# Table: outward shift of the neighbours, defect formation energy, gap between filled and empty levels and maximum shift of a host atom for point defects in crystals that contain bismuth

The table below lists the outward shift of the neighbours, defect formation energy, gap between filled and empty levels and maximum shift of a host atom of 7 point defects in crystals that contain bismuth, all calculated with PBEsol in the unnamed code.

```
crystal     crystal structure                                                    defect  mean outward shift of neighbours (Å)  defect formation energy (eV)  gap between filled and empty levels (eV)  max. shift of a host atom (Å)
NaTi2BiO6                  R3                              Bi vacancy, cell of 39 atoms                                 0.106                           5.5                                      0.08                            0.4
Bi5SbTe9                    –         Te vacancy (site 7 of 9), sheet, cell of 29 atoms                                -0.107                           1.3                                      0.57                            0.3
KBiS2                    R-3m                               S vacancy, cell of 27 atoms                                -0.031                           2.2                                      1.02                            0.2
Na3Bi                P6_3/mmc                              Bi vacancy, cell of 23 atoms                                 0.139                           1.5                                      0.00                            0.2
Bi5SbTe8Se                  –  Se-on-Te antisite (site 3 of 8), sheet, cell of 30 atoms                                -0.096                          -0.3                                      0.74                            0.1
YPdBi            half-Heusler                              Bi vacancy, cell of 23 atoms                                 0.079                           3.8                                      0.00                            0.1
YNiBi            half-Heusler                        Bi-on-Y antisite, cell of 24 atoms                                -0.013                           2.9                                      0.21                            0.0
```

Where the gap between filled and empty levels is larger, the outward shift of the neighbours is usually smaller. For the S vacancy in KBiS2 and the Te vacancy in Bi5SbTe9 the rule breaks down. The gap between filled and empty levels is 1.02 eV for the S vacancy in KBiS2 and 0.57 eV for the Te vacancy in Bi5SbTe9, while the outward shift of the neighbours is -0.031 Å for the S vacancy in KBiS2 and -0.107 Å for the Te vacancy in Bi5SbTe9, so the outward shift of the neighbours of the S vacancy in KBiS2 is larger. All defects here are neutral. Their energies refer to atoms exchanged with the pure elements.